Below are the formation energy and effective electron mass of 6 crystals that contain oxygen. All values were calculated with r2SCAN, using GPAW.

```
crystal	structure	formation energy (eV/atom)	electron mass (mₑ)
Mg2Zn5CdO8	Pm	-1.8499	0.2
SnPbO3	cubic perovskite	-1.5505	0.3
KTaO3	cubic perovskite	-2.9214	0.4
Ba2TaBiO6	Fm-3m	-2.7337	0.8
Zr3HfO8	Amm2	-3.7449	0.9
Rb2NbBiO6	Fm-3m	-1.9564	0.3
```

The effective electron mass ranges from 0.2 mₑ for Mg2Zn5CdO8 to 0.9 mₑ for Zr3HfO8. The formation energy tends to fall as the effective electron mass rises. An exception: SnPbO3, with a larger effective electron mass than Mg2Zn5CdO8 (0.3 mₑ against 0.2 mₑ), has a formation energy of -1.5505 eV/atom, which is higher than the -1.8499 eV/atom of Mg2Zn5CdO8.